Crystals that contain silicon and their bulk modulus, shear modulus and minimum optical phonon frequency

The table below lists bulk modulus, shear modulus and minimum optical phonon frequency for 11 crystals that contain silicon. All values are calculated, using MACE-MPA-0 in MACE 0.3.16.

| crystal | structure | bulk modulus (GPa) | shear modulus (GPa) | min. optical phonon at Γ (cm⁻¹) |
|---|---|---|---|---|
| ZrNbSi | P3m1 | 100.0 | 18 | 128.05 |
| Si2GeSnC2 | P3m1 | 103.9 | 35 | 69.99 |
| ZnSiO3 | R-3c | 106.4 | 37 | 128.74 |
| Pd6Si2Ge | P-6 | 160.9 | 49 | 55.47 |
| Hf2TaNiSi4 | Pm | 163.9 | 60 | 84.10 |
| TiNiSi4 | R-3m | 108.9 | 64 | 143.34 |
| ZrHfSiB | P4/mmm | 142.5 | 74 | 91.85 |
| Ta3Ni3SiGe2 | P-6 | 196.2 | 82 | 75.42 |
| FeNi3Si4 | R3 | 205.6 | 92 | 142.93 |
| ZrTaCo4Si4 | C2/m | 207.7 | 113 | 56.16 |
| WSiGe | Fdd2 | 259.1 | 124 | 100.46 |

Of all these crystals, TiNiSi4 has the highest minimum optical phonon frequency and Pd6Si2Ge the lowest. The values are 143.34 cm⁻¹ and 55.47 cm⁻¹. In this set, bulk modulus and minimum optical phonon frequency look unrelated.

Compare TiNiSi4 and FeNi3Si4. Their minimum optical phonon frequencies are close, 143.34 cm⁻¹ and 142.93 cm⁻¹. Their bulk moduli, 108.9 GPa and 205.6 GPa, are clearly apart. I split the table. The 3 crystals that contain tantalum average 71.89 cm⁻¹ in minimum optical phonon frequency. The remaining ones average 107.60 cm⁻¹.